Here we give the electron affinity, ionisation energy and minimum direct gap of 7 sheets that contain tellurium. The values come from HSEsol calculations in VASP. The structures used here come from an earlier relaxation with r2SCAN+D3(BJ).

| crystal | form | electron affinity (eV) | ionisation energy (eV) | minimum direct gap (eV) |
|---|---|---|---|---|
| Bi2Te2Se | 3 layers | 4.74 | 5.54 | 0.8 |
| Bi2Te2S | 2 layers | 4.65 | 5.67 | 1.0 |
| BiSbTe2Se | 2 layers | 4.57 | 5.39 | 0.9 |
| Sb4Te5Se | 3 layers | 4.52 | 5.05 | 0.5 |
| BiSb5Te9 | 2 layers | 4.44 | 5.17 | 0.7 |
| Sb2Te3 | 2 layers | 4.41 | 5.10 | 0.7 |
| In2TeSe | 2 layers | 4.22 | 5.78 | 1.6 |

In2TeSe has the largest minimum direct gap in the table, 1.6 eV. Sb4Te5Se has the smallest, 0.5 eV. Crystals with a higher ionisation energy mostly have a larger minimum direct gap as well. There are exceptions. Among the departures from this tendency is Bi2Te2Se. Its ionisation energy of 5.54 eV exceeds the 5.39 eV of BiSbTe2Se, whereas its minimum direct gap (0.8 eV) is smaller than the 0.9 eV found for BiSbTe2Se. The minimum direct gap averages 0.7 eV over the 4 crystals that contain antimony. Over the other crystals it averages 1.1 eV.